Calculations with LDA in CP2K give the minimum direct gap, density and mean nearest-neighbour distance of the 13 crystals of two elements collected in the table. Unlike the other columns, the mean atomic mass was not calculated but taken from the formula.

```
crystal           minimum direct gap (eV)  density (g/cm³)  mean atomic mass (u)  mean nearest-neighbour distance (Å)
CdBr2 (R-3m)                        2.709            5.489                  90.7                               2.7592
CaTe (rock salt)                    2.470            4.606                  83.8                               3.1149
MgTe (R3m)                          2.231            3.814                  76.0                               2.7787
SnS (Pnma)                          0.845            5.434                  75.4                               2.6193
K2Te (P6_3/mmc)                     1.496            3.327                  68.6                               3.4118
Si3Sn2 (C2/m)                       0.335            4.412                  64.3                               2.4245
In2O3 (C2/m)                        0.901            7.099                  55.5                               2.0793
SiGe (R3m)                          0.843            4.056                  50.4                               2.3635
CuCl (wurtzite)                     0.524            4.579                  49.5                               2.2508
ZrO2 (Pnma)                         4.244            3.321                  41.1                               1.9779
MgS2 (P6_3/mmc)                     0.986            2.435                  29.5                               2.2472
Sc2O3 (Pbcn)                        3.601            4.228                  27.6                               2.0419
B6O (R-3m)                          2.026            2.702                  11.6                               1.5650
```

There is a tendency for mean atomic mass and mean nearest-neighbour distance to go together: a higher mean atomic mass generally comes with a larger mean nearest-neighbour distance. Compare CdBr2 with K2Te. The mean atomic mass of CdBr2 is 90.7 u, that of K2Te 68.6 u, and yet the mean nearest-neighbour distance of CdBr2 (2.7592 Å) is smaller than that of K2Te (3.4118 Å). The largest mean nearest-neighbour distance in the table belongs to K2Te, at 3.4118 Å, and the smallest to B6O, at 1.5650 Å.